# Density of states near the Fermi level, net spin moment per atom and band gap in a set of crystals of three elements

This section reports calculated values of the density of states near the Fermi level, net spin moment per atom and band gap for 11 crystals of three elements. All calculations were carried out in the unnamed code at the HSE06 level. The crystal structures had been relaxed with r2SCAN beforehand.

\begin{tabular}{lrrrr}
\hline
crystal & structure & DOS within 0.2 eV of the Fermi level (states/eV per atom) & net moment per atom (μB) & band gap (eV) \\
\hline
MgTiPt2 & P4/mmm & 0.3 & 0.19 & 0.0 \\
NiMoO3 & R-3 & 0.2 & 0.20 & 0.0 \\
TiAlAg2 & P4/mmm & 0.4 & 0.37 & 0.0 \\
TiAlCu & Imma & 0.4 & 0.49 & 0.0 \\
TaAlCo2 & Heusler & 0.1 & 0.50 & 0.0 \\
CrAg2O2 & P-3m1 & 0.2 & 0.58 & 0.0 \\
MnPbO2 & Cmcm & 0.1 & 0.76 & 0.0 \\
Co5RhMo2 & Amm2 & 0.5 & 0.93 & 0.0 \\
MnRhSb & half-Heusler & 0.5 & 1.33 & 0.0 \\
FeNiPt2 & P4/mmm & 0.3 & 1.41 & 0.0 \\
FeCo3Ge & Cmcm & 0.1 & 1.60 & 0.0 \\
\hline
\end{tabular}

Comparing the columns for density of states near the Fermi level and net spin moment per atom reveals no consistent trend. The 3 crystals that contain titanium have a mean net spin moment per atom of 0.35 μB, compared with 0.91 μB for the remaining ones. The crystals FeCo3Ge and MgTiPt2 mark the two ends of the range in net spin moment per atom, with 1.60 μB and 0.19 μB, respectively.